The table that follows gathers 12 crystals of three elements together with their mean nearest-neighbour distance and density. The values are not measured but calculated, with PBEsol as implemented in VASP. The mean atomic mass is derived from the formula of each crystal and not from the calculations.

| crystal | structure | mean nearest-neighbour distance (Å) | mean atomic mass (u) | density (g/cm³) |
|---|---|---|---|---|
| SnPb4Te5 | I4/mmm | 3.19 | 159 | 7.979 |
| Ag2PdSn | P4/nmm | 2.79 | 110 | 10.573 |
| Ni2Ag7Sn3 | P3m1 | 2.75 | 102 | 9.624 |
| Al2In3Sb5 | R3m | 2.74 | 101 | 5.154 |
| HfTaN2 | C2 | 2.18 | 97 | 14.752 |
| CdFe2Ru | Heusler | 2.62 | 81 | 9.707 |
| HfSnS4 | Cmmm | 2.50 | 71 | 5.234 |
| B3SbP2 | Cmc2_1 | 1.99 | 36 | 4.439 |
| Mg5SeS4 | Imm2 | 2.46 | 33 | 2.352 |
| AlGaO3 | cubic perovskite | 1.97 | 29 | 5.001 |
| Si3SeO8 | C2 | 1.64 | 24 | 2.792 |
| LiAlO2 | Pna2_1 | 1.82 | 16 | 2.704 |

Looking down the table, I see that the crystals with a larger mean nearest-neighbour distance mostly show a higher mean atomic mass too. Consider HfSnS4 and HfTaN2. The mean nearest-neighbour distance is 2.50 Å for HfSnS4 and 2.18 Å for HfTaN2, so HfSnS4 has the larger mean nearest-neighbour distance. Its mean atomic mass, however, is lower: 71 u, as against 97 u. The largest mean nearest-neighbour distance in the table belongs to SnPb4Te5 and the smallest to Si3SeO8.